Below are 9 films that contain tantalum. For each one, GPAW 26.7.0 calculations at the PBEsol level give the mean nearest-neighbour distance, surface energy and density of states near the Fermi level shown.

```
crystal         crystal structure    film  mean nearest-neighbour distance (Å)  surface energy (J/m²)  DOS within 0.2 eV of the Fermi level (states/eV per atom)
TaNb(100)                    Cmmm   4.9 Å                                2.723                    2.6                                                        0.9
TaMoC2(11-20)               P-6m2   7.4 Å                                2.100                    3.3                                                        0.6
TaMnGe4(100)                 C2/m   8.2 Å                                2.596                    1.2                                                        0.7
TaInSe2(11-20)              P-6m2  10.2 Å                                2.640                    0.9                                                        0.4
TaW(110)                     Cmme   9.2 Å                                2.644                    3.4                                                        1.0
Ta3SiGe5(001)                  C2   6.7 Å                                2.648                    2.0                                                        0.7
Hf2TaC3(001)                 Immm  14.5 Å                                2.217                    3.7                                                        0.3
TaNb2C3(010)                 Immm   4.4 Å                                2.125                    1.9                                                        0.4
TaSi2C3(11-20)               P3m1   7.0 Å                                1.798                    1.4                                                        0.4
```

Hf2TaC3(001) has the highest surface energy in the table, 3.7 J/m², and TaInSe2(11-20) has the lowest, 0.9 J/m². The density of states near the Fermi level and the surface energy show no clear relation in this table.